Results for crystals of two elements: density and volume per atom

The table below lists the density and volume per atom of 17 crystals of two elements, calculated with revPBE+D3(BJ) in VASP. The mean atomic mass requires no calculation, since it is determined by the formula alone.

```
crystal,mean atomic mass (u),density (g/cm³),volume per atom (Å³)
RbBr (rock salt),82.7,3.26,42.2
TlBi2 (P6/mmm),207.4,11.33,30.4
CdSe (wurtzite),95.7,5.59,28.4
SnTe (CsCl type),123.2,7.66,26.7
CuI (zinc blende),95.2,6.04,26.2
PbS (rock salt),119.6,7.71,25.8
PbSe (CsCl type),143.1,9.34,25.4
CdS (zinc blende),72.2,4.81,25.0
AlSn (WC type),72.8,5.07,23.9
PbF2 (fluorite),81.7,7.57,17.9
BeS (zinc blende),20.5,2.50,13.7
TiSi2 (Fddd),34.7,4.37,13.2
AlFe (CsCl type),41.4,6.07,11.3
TaC (rock salt),96.5,14.70,10.9
ZrB2 (P6/mmm),37.6,6.31,9.9
VO2 (rutile),27.6,4.69,9.8
Be2C (antifluorite),10.0,2.61,6.4
```

The mean atomic mass and the volume per atom tend to rise together: where the mean atomic mass is higher, the volume per atom is mostly larger too. One counterexample is PbSe, whose mean atomic mass of 143.1 u is higher than that of RbBr (82.7 u). Its volume per atom of 25.4 Å³ is nevertheless smaller than the 42.2 Å³ found for RbBr. CdSe and TaC have nearly the same mean atomic mass, 95.7 u and 96.5 u, but clearly different values of volume per atom, 28.4 Å³ and 10.9 Å³.